## Computed substitution energy, maximum gap near the Fermi level and distance to the site's neighbours across point defects in crystals that contain aluminium

For 9 point defects in crystals that contain aluminium I computed the substitution energy, maximum gap near the Fermi level and distance to the site's neighbours with r2SCAN in VASP, and the results are collected in the table below.

```json
[
  {"crystal": "Sc5AlN6", "crystal structure": "P2/m", "defect": "C-doped, cell of 24 atoms", "substitution energy (eV)": 4.3, "max. gap near the Fermi level (eV)": 0.202, "mean distance to neighbours (Å)": 2.2585},
  {"crystal": "AlGa3Sb4", "crystal structure": "Amm2", "defect": "Sn-doped, cell of 32 atoms", "substitution energy (eV)": 0.8, "max. gap near the Fermi level (eV)": 0.522, "mean distance to neighbours (Å)": 2.6245},
  {"crystal": "GaAlN2", "crystal structure": "Cm", "defect": "As-doped, cell of 24 atoms", "substitution energy (eV)": 4.9, "max. gap near the Fermi level (eV)": 1.774, "mean distance to neighbours (Å)": 2.2437},
  {"crystal": "Ga3AlN4", "crystal structure": "P3m1", "defect": "S-doped, cell of 32 atoms", "substitution energy (eV)": 3.0, "max. gap near the Fermi level (eV)": 2.098, "mean distance to neighbours (Å)": 2.2801},
  {"crystal": "Al2CdSe4", "crystal structure": "I-4", "defect": "Mg-doped, cell of 35 atoms", "substitution energy (eV)": 1.1, "max. gap near the Fermi level (eV)": 2.595, "mean distance to neighbours (Å)": 2.5534},
  {"crystal": "AlInO3", "crystal structure": "P6_3/mmc", "defect": "F-doped, cell of 30 atoms", "substitution energy (eV)": 1.2, "max. gap near the Fermi level (eV)": 2.648, "mean distance to neighbours (Å)": 1.9469},
  {"crystal": "GaAl3N4", "crystal structure": "Cm", "defect": "Si-doped, cell of 32 atoms", "substitution energy (eV)": 1.5, "max. gap near the Fermi level (eV)": 4.191, "mean distance to neighbours (Å)": 1.7805},
  {"crystal": "Al2O3", "crystal structure": "R3m", "defect": "Zn-doped, cell of 35 atoms", "substitution energy (eV)": 5.7, "max. gap near the Fermi level (eV)": 4.794, "mean distance to neighbours (Å)": 2.1051},
  {"crystal": "AlF3", "crystal structure": "R-3c", "defect": "O-doped, cell of 32 atoms", "substitution energy (eV)": 3.8, "max. gap near the Fermi level (eV)": 5.461, "mean distance to neighbours (Å)": 1.8495}
]
```

There is a general tendency for the maximum gap near the Fermi level to be smaller where the distance to the site's neighbours is larger, with some exceptions. The trend breaks for Mg-doped Al2CdSe4 relative to C-doped Sc5AlN6, where a larger distance to the site's neighbours (2.5534 Å rather than 2.2585 Å) comes with a maximum gap near the Fermi level that is larger, namely 2.595 eV rather than 0.202 eV. Of all the entries, Sn-doped AlGa3Sb4 shows the largest distance to the site's neighbours (2.6245 Å) and Si-doped GaAl3N4 the smallest (1.7805 Å). All defects here are neutral, with energies given for atoms exchanged with the pure elements.